The following table brings together 9 point defects in crystals that contain oxygen, with maximum atomic spin moment and maximum gap near the Fermi level for each, as calculated with PBEsol in the program VASP. The structures themselves were not optimized in this step but had already been relaxed with r2SCAN.

| crystal | crystal structure | defect | max. spin moment of an atom (μB) | max. gap near the Fermi level (eV) |
|---|---|---|---|---|
| KNO3 | R3m | Ba-doped, cell of 35 atoms | 0.097 | 2.9 |
| AgReO4 | I4_1/a | Ag vacancy, cell of 47 atoms | 0.108 | 2.2 |
| Y2Si2O7 | P2_1/m | Ba-doped, cell of 44 atoms | 0.319 | 4.6 |
| LaScSi2O7 | C2 | Si vacancy, cell of 32 atoms | 0.807 | 2.7 |
| NaNO3 | R-3c | N interstitial, cell of 31 atoms | 0.277 | 1.5 |
| HfO2 | I4_1/amd | Hf vacancy, cell of 29 atoms | 0.546 | 3.8 |
| SrTiO3 | cubic perovskite | O interstitial, cell of 41 atoms | 0.992 | 1.2 |
| SiO2 | P3_221 | Ga-doped, cell of 27 atoms | 0.175 | 5.3 |
| Si2GeO6 | C2 | Bi-doped, cell of 36 atoms | 0.278 | 3.5 |

The largest maximum atomic spin moment in the table belongs to the O interstitial in SrTiO3, at 0.992 μB, while Ba-doped KNO3 sits at the other end with 0.097 μB. The maximum gap near the Fermi level and the maximum atomic spin moment show no clear connection in this table.